### Crystals that contain oxygen, with calculated band gaps

This table holds calculated band gaps for 8 crystals that contain oxygen. The method was PBE, and the program VASP 6.6.1. Before these calculations, the structures were relaxed with PBEsol, which is not the method used here. The mean atomic mass requires no calculation of the kind described here. It is fixed by the formula.

| crystal | structure | band gap (eV) | mean atomic mass (u) |
|---|---|---|---|
| IrWO4 | Cmmm | 0.000 | 73.34 |
| Li7InO4 | Pmmm | 0.000 | 18.95 |
| SrZnRuO4 | I4mm | 0.000 | 45.44 |
| La2CoO4 | I4/mmm | 0.000 | 57.25 |
| Ba3Zr2Nb2O12 | R-3m | 2.157 | 51.17 |
| WSnO5 | I4mm | 2.255 | 54.65 |
| Lu2O3 | Ia-3 | 4.088 | 79.59 |
| Si3GeO8 | R3m | 4.740 | 23.74 |

The band gap does not follow the mean atomic mass in any evident way here.